### Calculated volume per atom and net spin moment per atom of crystals of space group I4_1/a

We ran PBE calculations in VASP 6.6.1 on 10 crystals of space group I4_1/a and collected their volume per atom and net spin moment per atom in the table below. The mean atomic mass is not a calculated result. It follows directly from the formula.

```
crystal   mean atomic mass (u)  volume per atom (Å³)  net moment per atom (μB)
Ni4GeAs8                    70                  17.5                      0.00
Ni4SiGe8                    65                  16.6                      0.00
Co4SnP8                     46                  15.4                      0.00
Co4GeP8                     43                  14.6                      0.00
Mn4GeP8                     42                  15.8                      0.32
Co4SiP8                     39                  14.2                      0.00
YCrO4                       34                  12.0                      0.17
ZrCo2H4                     30                   7.6                      0.34
MgNi2O4                     29                  10.2                      0.29
KCoO4                       27                  17.0                      0.33
```

If you sort by net spin moment per atom, you will see the mean atomic mass fall as the net spin moment per atom rises for most of the crystals, though not for every one. For Mn4GeP8 and YCrO4 the rule breaks down. The net spin moment per atom is 0.32 μB for Mn4GeP8 and 0.17 μB for YCrO4, while the mean atomic mass is 42 u for Mn4GeP8 and 34 u for YCrO4, so the mean atomic mass of Mn4GeP8 is higher. Averaged over the 3 crystals that contain oxygen, the net spin moment per atom is 0.26 μB, compared with 0.09 μB for the remaining ones.